## Results for crystals of space group R3m: minimum direct gaps

For 6 crystals of space group R3m, the minimum direct gaps were computed with GPAW 26.7.0 using rSCAN. The values are collected in the table below. For the structures themselves, a prior relaxation with LDA was used. Strictly speaking, the mean atomic mass is not an outcome of the calculations but a consequence of the composition given by the formula.

```
crystal  minimum direct gap (eV)  mean atomic mass (u)
ZnHgTeS                      0.2                 106.4
HgPbTeS                      0.6                 141.9
Al2SbAs                      1.0                  62.7
GaAlAs2                      1.5                  61.6
Si3SnO8                      4.0                  27.6
Si3GeO8                      5.5                  23.7
```

The largest minimum direct gap in the table, 5.5 eV, belongs to Si3GeO8, whereas ZnHgTeS has the smallest, 0.2 eV. The table shows a general tendency for the minimum direct gap to decrease with increasing mean atomic mass, even if individual crystals depart from it. Counter to this trend, the mean atomic mass of HgPbTeS (141.9 u) is higher than that of ZnHgTeS (106.4 u), and yet the minimum direct gap of HgPbTeS (0.6 eV) is larger than that of ZnHgTeS (0.2 eV).